## Results for crystals that contain sulfur: minimum optical phonon frequency, maximum zone-centre phonon frequency without LO shift and minimum direct gap

For 12 crystals that contain sulfur, the minimum optical phonon frequency, maximum zone-centre phonon frequency without LO shift and minimum direct gap were calculated with rVV10 using VASP, and the results are given below.

| crystal | structure | min. optical phonon at Γ (cm⁻¹) | max. phonon at Γ, no LO shift (cm⁻¹) | minimum direct gap (eV) |
|---|---|---|---|---|
| SiS2 | CdI2 type | 220.12 | 540 | 1.9 |
| SnS2 | CdI2 type | 182.93 | 314 | 1.2 |
| HfS2 | CdI2 type | 137.37 | 323 | 1.8 |
| HfSeS | P3m1 | 98.45 | 291 | 1.6 |
| SiS2 | P2_1/c | 80.48 | 566 | 3.1 |
| SnS2 | P6_3mc | 28.82 | 331 | 1.2 |
| WMoS4 | P-6m2 | 27.38 | 445 | 1.4 |
| Mo2TeSeS2 | P3m1 | 25.71 | 407 | 1.1 |
| Ge4TeSe2S | Pm | 20.64 | 275 | 0.7 |
| Sb2S3 | Pnma | 20.56 | 314 | 1.2 |
| InS | P6_3/mmc | 20.43 | 277 | 0.3 |
| ZrTiS4 | P-3m1 | −68.15 | 350 | 0.4 |

SiS2 (P2_1/c) had the largest minimum direct gap in the table (3.1 eV), and InS had the smallest minimum direct gap (0.3 eV). Crystals with a higher minimum optical phonon frequency mostly had a larger minimum direct gap as well. Against this tendency, the minimum direct gap of SnS2 (CdI2 type) (1.2 eV) was smaller than that of SiS2 (P2_1/c) (3.1 eV), even though its minimum optical phonon frequency was higher (182.93 cm⁻¹ against 80.48 cm⁻¹). A negative value in the phonon table stood for an imaginary frequency. This was read as a sign that the structure was not stable in the given form.